**Calculated elastic constant C44 and Debye temperature for a set of crystals that contain magnesium**

I calculated the elastic constant C44 and Debye temperature of 18 crystals that contain magnesium with r2SCAN in VASP 6.6.1. The results are in the table.

```
crystal            structure  C44 (GPa)  elastic Debye temperature (K)
CaMg2N2                P-3m1      97.84                          741.3
Mg3CdO4                Pm-3m     107.65                          668.7
Mg3HgSeS3               P3m1      15.82                          252.5
MgCdTe2                P-3m1       5.59                          161.4
MgGeP2                 I-42d      51.34                          409.1
MgCd2Te3              P6_3mc      11.50                          168.2
MgW2             cubic Laves      83.39                          301.5
MgO                 wurtzite      65.93                          598.9
MgSb2O6              P-42_1m      85.13                          576.8
MgCdSe2                P-3m1      14.36                          243.7
Mg2AlCuSe4             I-42m      29.79                          275.9
RbMgF3      cubic perovskite      55.74                          487.4
MgCdO2                  P3m1      25.76                          345.8
Mg2TeS                   R3m      13.71                          257.9
Mg3Hg2Se5              I-4m2      23.80                          193.8
MgSnPbS3                P3m1      43.82                          288.9
MgAgF3      cubic perovskite      38.37                          427.6
MgCd5SeS5               P31m      14.83                          221.8
```

On the whole, the Debye temperature is higher where the elastic constant C44 is higher. Mg3Hg2Se5 and Mg2TeS go against this. The elastic constant C44 of Mg3Hg2Se5 is higher (23.80 GPa against 13.71 GPa), but its Debye temperature is lower (193.8 K against 257.9 K).